Collected here are 9 crystals that contain bismuth together with their elastic constant C11, volume per atom, Young's modulus and elastic constant C44, as calculated in MACE 0.3.16 with MACE-MPA-0.

```json
[
  {"crystal": "RbLaBi", "structure": "I4/mmm", "C11 (GPa)": 37.5, "volume per atom (Å³)": 42.9, "Young's modulus (GPa)": 28.77, "C44 (GPa)": 9.4},
  {"crystal": "CsBi2", "structure": "cubic Laves", "C11 (GPa)": 49.5, "volume per atom (Å³)": 39.2, "Young's modulus (GPa)": 31.48, "C44 (GPa)": 10.8},
  {"crystal": "BaAgBi", "structure": "P6_3/mmc", "C11 (GPa)": 68.8, "volume per atom (Å³)": 33.6, "Young's modulus (GPa)": 48.03, "C44 (GPa)": 19.3},
  {"crystal": "CuGeBiSe", "structure": "R3m", "C11 (GPa)": 74.0, "volume per atom (Å³)": 26.7, "Young's modulus (GPa)": 40.07, "C44 (GPa)": 9.7},
  {"crystal": "KZn4BiO3", "structure": "P-6m2", "C11 (GPa)": 103.4, "volume per atom (Å³)": 19.3, "Young's modulus (GPa)": 52.46, "C44 (GPa)": 15.4},
  {"crystal": "BaNaTiBiO6", "structure": "F-43m", "C11 (GPa)": 247.8, "volume per atom (Å³)": 13.9, "Young's modulus (GPa)": 186.26, "C44 (GPa)": 64.8},
  {"crystal": "Sc2TiBiO6", "structure": "R3", "C11 (GPa)": 225.7, "volume per atom (Å³)": 12.7, "Young's modulus (GPa)": 132.20, "C44 (GPa)": 49.4},
  {"crystal": "YAl2BiO6", "structure": "P-3m1", "C11 (GPa)": 207.8, "volume per atom (Å³)": 12.6, "Young's modulus (GPa)": 173.75, "C44 (GPa)": 119.1},
  {"crystal": "TiRu2BiO6", "structure": "R3", "C11 (GPa)": 220.4, "volume per atom (Å³)": 11.8, "Young's modulus (GPa)": 64.01, "C44 (GPa)": 32.1}
]
```

On the whole, the Young's modulus is higher where the elastic constant C44 is higher, although the rule is not strict. CsBi2 and CuGeBiSe provide a counterexample. The elastic constant C44 of CsBi2 is higher (10.8 GPa against 9.7 GPa), but the Young's modulus of CsBi2 is lower (31.48 GPa against 40.07 GPa). The highest elastic constant C44 belongs to YAl2BiO6 (119.1 GPa) and the lowest to RbLaBi (9.4 GPa). Averaged over the 5 crystals that contain oxygen, the elastic constant C44 comes to 56.2 GPa. For the remaining crystals the mean is 12.3 GPa.